# Electron affinity, ionisation energy and minimum direct gap of sheets that contain sulfur

The table lists the electron affinity, ionisation energy and minimum direct gap of 11 sheets that contain sulfur, all calculated with PBEsol in GPAW. Before these calculations, all structures were relaxed with PBE+D3(BJ).

\begin{tabular}{lrrrr}
\hline
crystal & form & electron affinity (eV) & ionisation energy (eV) & minimum direct gap (eV) \\
\hline
ScInS3 & single layer & 5.871 & 6.54 & 0.8 \\
ZrHfS4 & 2 layers & 5.409 & 6.34 & 0.9 \\
Hf2Se3S & 3 layers & 5.267 & 5.56 & 0.3 \\
HfPtS4 & 2 layers & 5.247 & 6.16 & 1.1 \\
HfS2 & single layer & 5.215 & 6.33 & 2.0 \\
Hf3Se2S4 & single layer & 5.136 & 5.89 & 0.9 \\
PtSnS4 & 3 layers & 4.998 & 6.01 & 1.3 \\
ScBiS3 & single layer & 4.476 & 6.52 & 2.2 \\
MoS2 & single layer & 4.243 & 6.02 & 1.8 \\
WMo2S6 & single layer & 4.133 & 5.94 & 1.8 \\
WS2 & parallel, S over S & 3.906 & 5.56 & 1.9 \\
\hline
\end{tabular}

Of the crystals in the table, ScBiS3 has the largest minimum direct gap, at 2.2 eV, and Hf2Se3S the smallest, at 0.3 eV. The minimum direct gap and the electron affinity broadly run against each other: crystals whose minimum direct gap is larger mostly have a smaller electron affinity. An exception is HfS2: its minimum direct gap is larger than that of MoS2 (2.0 eV against 1.8 eV), yet its electron affinity is larger (5.215 eV against 4.243 eV). ScBiS3 and WMo2S6 likewise depart from the tendency. With 2.2 eV against 1.8 eV, ScBiS3 has the larger minimum direct gap, but its electron affinity (4.476 eV) is larger than that of WMo2S6 (4.133 eV). For the 5 crystals that contain hafnium, the mean minimum direct gap comes to 1.0 eV. The remaining crystals average 1.6 eV.